Below we give the density of states near the Fermi level, maximum zone-centre phonon frequency without LO shift and mean nearest-neighbour distance for 17 crystals of space group P-3m1, as calculated with rVV10 in the unnamed code.

```
crystal    DOS within 0.2 eV of the Fermi level (states/eV per atom)  max. phonon at Γ, no LO shift (cm⁻¹)  mean nearest-neighbour distance (Å)
NaHgB2C2                                                       0.269                                 775.9                               1.9879
InHgB2C2                                                       0.334                                 762.8                               2.0318
Co2CCl2                                                        0.534                                 466.0                               2.1939
Ga2CuS4                                                        0.393                                 408.2                               2.3147
Ga2CCl2                                                        0.118                                 460.9                               2.3564
In2Ge2S5                                                       0.221                                 300.7                               2.5836
ReSnSe2S2                                                      0.552                                 329.8                               2.5933
WSnSe2S2                                                       0.308                                 343.7                               2.6011
NbSnSe2S2                                                      0.415                                 336.0                               2.6309
V2Ge2Te5                                                       0.832                                 176.8                               2.8673
Ga2Ge2Te5                                                      0.440                                 163.5                               2.8843
PtSnTe4                                                        0.526                                 151.5                               2.9134
YBr                                                            1.374                                 220.5                               2.9364
ZrSnTe4                                                        0.410                                 195.2                               2.9764
YI                                                             1.453                                 196.0                               3.1391
Sr2Bi2Te5                                                      1.022                                 131.2                               3.2161
Ba2Bi2Te5                                                      1.133                                 103.5                               3.2950
```

A higher maximum zone-centre phonon frequency without LO shift mostly goes with a smaller mean nearest-neighbour distance in this set. Compared with V2Ge2Te5, YBr has a higher maximum zone-centre phonon frequency without LO shift (220.5 cm⁻¹ against 176.8 cm⁻¹), yet a larger mean nearest-neighbour distance (2.9364 Å against 2.8673 Å), contrary to the trend. For the 4 entries that contain carbon, the average maximum zone-centre phonon frequency without LO shift comes to 616.4 cm⁻¹, while the remaining entries average 235.1 cm⁻¹.